Calculated longitudinal speed of sound, Poisson's ratio and volume per atom for crystals of three elements

For 11 crystals of three elements, we calculated the longitudinal speed of sound, Poisson's ratio and volume per atom with PET-MAD-S 1.6, running UPET 0.3.1. Here is what came out. Unlike the other columns, the mean atomic mass comes straight from the formula rather than from the calculations.

| crystal | structure | longitudinal speed of sound (km/s) | Poisson's ratio | mean atomic mass (u) | volume per atom (Å³) |
|---|---|---|---|---|---|
| CuAg3Br4 | P-43m | 2.771 | 0.4527 | 88.35 | 28.2 |
| ZrWTe4 | Pc | 3.574 | 0.3668 | 130.91 | 27.9 |
| Zn2InN | Cmcm | 3.906 | 0.3707 | 64.90 | 16.0 |
| AlCuAg2 | Pmm2 | 4.319 | 0.3472 | 76.57 | 15.1 |
| Li2Al3Ag3 | Pmmn | 4.382 | 0.3202 | 52.30 | 16.0 |
| Ga5As4P | I-4m2 | 4.895 | 0.2351 | 67.93 | 22.3 |
| HfGeN2 | C2/m | 5.115 | 0.2230 | 69.78 | 13.3 |
| TaNbC2 | Imm2 | 5.743 | 0.3278 | 74.47 | 11.6 |
| W2SiC | P-6m2 | 5.914 | 0.2753 | 101.94 | 12.5 |
| Al5As2P3 | Imm2 | 6.751 | 0.2498 | 37.77 | 21.4 |
| Si5PbN8 | Pm | 7.737 | 0.2821 | 32.83 | 11.4 |

The Poisson's ratio ranges from 0.2230 for HfGeN2 up to 0.4527 for CuAg3Br4. On the whole, the Poisson's ratio goes down as the longitudinal speed of sound goes up, although some crystals may not fit the trend. The trend does not hold for Si5PbN8 compared with HfGeN2. With 7.737 km/s against 5.115 km/s, Si5PbN8 has the higher longitudinal speed of sound, but its Poisson's ratio of 0.2821 is higher than that of HfGeN2, which is 0.2230. Averaged over the 3 crystals that contain silver, the Poisson's ratio is 0.3734. The other crystals average 0.2913.